### Computed values of density and elastic constant C12 for crystals that contain nitrogen

The density and elastic constant C12 of 11 crystals that contain nitrogen were obtained from BLYP calculations run in SIESTA 5.4.2, and the results are tabulated here.

| crystal | density (g/cm³) | C12 (GPa) |
|---|---|---|
| MgZrN2 (P3m1) | 4.5 | 125.5 |
| MgTiN2 (P3m1) | 3.6 | 301.2 |
| AlN (wurtzite) | 3.1 | 109.3 |
| Mg3ZnN (Pm-3m) | 3.1 | 46.5 |
| NbN (rock salt) | 7.9 | 144.1 |
| AlB2PN2 (P3m1) | 2.9 | 150.8 |
| ScCu2IN2 (I-4m2) | 5.8 | 124.1 |
| TiN (rock salt) | 5.1 | 132.7 |
| ScN (rock salt) | 4.1 | 100.1 |
| ZrN (rock salt) | 6.9 | 107.4 |
| Si3N4 (P6_3/m) | 3.0 | 166.7 |

The elastic constant C12 and the density appeared unrelated across the table. For AlN the elastic constant C12 was 109.3 GPa and the density 3.1 g/cm³. For ZrN the elastic constant C12 was almost the same, 107.4 GPa, while the density was clearly different, 6.9 g/cm³. Of the crystals in the table, MgTiN2 had the highest elastic constant C12, at 301.2 GPa, and Mg3ZnN the lowest, at 46.5 GPa.